## Crystals of space group Fmm2: effective electron mass and band gap

For 9 crystals of space group Fmm2, the table gives effective electron mass and band gap. The values come from PBE+D3(BJ) calculations run in VASP. The column of mean atomic mass is taken from the formulas alone.

| crystal | mean atomic mass (u) | electron mass (mₑ) | band gap (eV) |
|---|---|---|---|
| AlB7N8 | 13 | 0.93 | 3.6 |
| AlB6N7 | 14 | 0.55 | 3.2 |
| InB6N7 | 20 | 0.53 | 2.9 |
| AlB4N5 | 14 | 0.79 | 2.6 |
| ScB6N7 | 15 | 0.72 | 1.7 |
| Zr2TiSnN4Cl4 | 46 | 0.68 | 1.3 |
| ZnSn3O4 | 61 | 0.31 | 1.2 |
| ZnAl2P2I2 | 62 | 0.33 | 0.8 |
| AlB7P8 | 22 | 0.27 | 0.4 |

The band gap is largest for AlB7N8 and smallest for AlB7P8, at 3.6 eV and 0.4 eV respectively. As a rule, the entries with a larger band gap are those with a lower mean atomic mass. ZnSn3O4 and AlB7P8 go against this: ZnSn3O4 has the larger band gap of the two (1.2 eV against 0.4 eV), yet its mean atomic mass is higher, 61 u against 22 u. Band gaps from PBE+D3(BJ) usually come out smaller than in measurements.